This table gives calculated values of the density of states near the Fermi level, distance to the site's neighbours and change in volume per atom for 8 point defects in crystals that contain silicon, with every calculation done in VASP at the PBE level.

| crystal | crystal structure | defect | DOS within 0.4 eV of the Fermi level (states/eV per atom) | mean distance to neighbours (Å) | change in volume (%) |
|---|---|---|---|---|---|
| WSiC2 | R3m | 25% P | 0.5 | 2.2042 | 11.3 |
| WSi2C3 | P3m1 | As-doped, cell of 48 atoms | 0.3 | 2.2147 | 2.8 |
| Si5Ge2SnC4 | P3m1 | B-doped, cell of 36 atoms | 0.1 | 2.0454 | 1.1 |
| CaSi2 | CdI2 type | Al-doped, cell of 27 atoms | 0.2 | 2.4501 | 1.0 |
| PtSi | Pnma | Ga-doped, cell of 32 atoms | 0.3 | 2.7203 | 0.8 |
| TiTaSi2 | Immm | Al-doped, +1% biaxial strain in the (010) plane, cell of 32 atoms | 0.5 | 2.7967 | 0.0 |
| SiGe4Sn3 | P-43m | 12.5% P | 0.2 | 2.6173 | -0.1 |
| TiSi2 | Fddd | 12.5% V | 0.3 | 2.6422 | -1.4 |

In most cases, the crystals with a larger distance to the site's neighbours are the ones whose change in volume per atom is smaller, so the two properties tend to change in opposite directions. Not all crystals fit this pattern, as the case of Ga-doped PtSi and SiGe4Sn3 with 12.5% P shows: the distance to the site's neighbours of Ga-doped PtSi is larger (2.7203 Å against 2.6173 Å), while its change in volume per atom is larger (0.8 % against -0.1 %). Of all the crystals in the table, Al-doped TiTaSi2 has the largest distance to the site's neighbours at 2.7967 Å, while B-doped Si5Ge2SnC4 has the smallest distance to the site's neighbours at 2.0454 Å. In terms of distance to the site's neighbours, WSiC2 with 25% P and As-doped WSi2C3 are almost the same (2.2042 Å against 2.2147 Å), whereas their change in volume per atom is clearly different (11.3 % against 2.8 %).